For 11 crystals that contain arsenic we calculated the band gap, effective electron mass and effective hole mass with LDA in SIESTA, and the results are in the table below. We relaxed the structures with PBEsol first and then ran the calculations on them. The mean atomic mass column is taken from the formula rather than from the calculations.

| crystal | band gap (eV) | electron mass (mₑ) | mean atomic mass (u) | hole mass (mₑ) |
|---|---|---|---|---|
| Li3AsO4 (Pmn2_1) | 4.057 | 0.602 | 20.0 | 2.9 |
| Na6AsPO8 (P23) | 3.208 | 0.462 | 23.2 | 4.6 |
| BAs (zinc blende) | 1.334 | 0.295 | 42.9 | 0.2 |
| Al3Ga2As4P (I-4m2) | 1.171 | 0.124 | 55.1 | 0.2 |
| Ga6SbAsP4 (Pm) | 0.395 | 0.070 | 61.6 | 0.1 |
| Al2SbAs (R3m) | 0.430 | 0.093 | 62.7 | 0.2 |
| Al3Ga2SbAs4 (I-4m2) | 0.837 | 0.071 | 64.2 | 0.1 |
| Al2InAs3 (I-4m2) | 0.969 | 0.069 | 65.6 | 0.2 |
| GaAsP2Se6 (P2_1) | 0.491 | 0.639 | 68.0 | 0.6 |
| Al2InSbAs2 (I-4m2) | 0.638 | 0.065 | 73.4 | 0.1 |
| SrAgAs (P4_2/mmc) | 0.303 | 0.153 | 90.1 | 0.5 |

In terms of effective electron mass, Al2InSbAs2 sits at the low end with 0.065 mₑ and GaAsP2Se6 at the high end with 0.639 mₑ. On the whole, the effective hole mass and the effective electron mass go up together: a larger effective hole mass tends to come with a larger effective electron mass. Na6AsPO8 and GaAsP2Se6 go the other way. Although the effective hole mass of Na6AsPO8 (4.6 mₑ) is larger than that of GaAsP2Se6 (0.6 mₑ), the effective electron mass of Na6AsPO8 (0.462 mₑ) is smaller than that of GaAsP2Se6 (0.639 mₑ). The 5 crystals that contain aluminium have a mean effective electron mass of 0.084 mₑ, the others one of 0.370 mₑ.